The electron affinity, ionisation energy and mean nearest-neighbour distance of films that contain sulfur

For this comparison I took 7 films that contain sulfur and calculated their electron affinity, ionisation energy and mean nearest-neighbour distance with PBEsol, using GPAW.

```
crystal         crystal structure                    film  electron affinity (eV)  ionisation energy (eV)  mean nearest-neighbour distance (Å)
CaSO4(110)                  F-43m                  12.0 Å                     2.4                   7.311                                1.610
GeS2(110)                   I-42d                   5.9 Å                     4.6                   6.590                                2.141
ZnHgSeS(11-20)               P3m1                   4.0 Å                     3.8                   5.944                                2.338
CdS(110)              zinc blende                   6.2 Å                     4.1                   5.859                                2.466
Cd2HgSe2S(100)               Imm2                   4.3 Å                     4.1                   5.631                                2.514
Ga4Se5S(010)                    –  12 Å, S at the surface                     4.2                   5.464                                2.346
Sn2Pb3S5(010)                C2/m                  11.7 Å                     3.3                   4.267                                2.643
```

Knowing the electron affinity of a crystal in this table does not help much in guessing its ionisation energy.